## Calculated band gap and volume per atom of crystals that contain magnesium

Values of band gap and volume per atom are given for 13 crystals that contain magnesium. They were obtained from PBE calculations run in GPAW 26.7.0.

| crystal | structure | band gap (eV) | volume per atom (Å³) |
|---|---|---|---|
| MgHgTeSe | Pmm2 | 0.454 | 32.00 |
| Mg10GeBi | C2 | 0.000 | 22.89 |
| MgAlCuAs2 | Pmmm | 0.000 | 22.62 |
| MgIn3Pt2 | R3m | 0.000 | 22.04 |
| LiMg2Sc3In2 | P-4m2 | 0.000 | 21.87 |
| Mg4SnPbP4 | I-42m | 0.000 | 21.85 |
| Mg2Cd | Cmcm | 0.000 | 21.67 |
| Mg3Cu3As4 | P-43m | 0.000 | 20.45 |
| Mg4ZnPd | C2/m | 0.000 | 18.67 |
| Mg2CdN2 | P-3m1 | 0.344 | 12.99 |
| MgCo6Si3Ge3 | P-6m2 | 0.000 | 12.58 |
| MgZr2ZnO6 | R3 | 4.278 | 11.84 |
| MgNi3C | Pm-3m | 0.000 | 11.14 |

The volume per atom ranges from 11.14 Å³ for MgNi3C to 32.00 Å³ for MgHgTeSe. Within this set, the volume per atom gives no useful indication of the band gap. These results do not establish that every crystal listed can be made. Some of the crystals exist only on paper.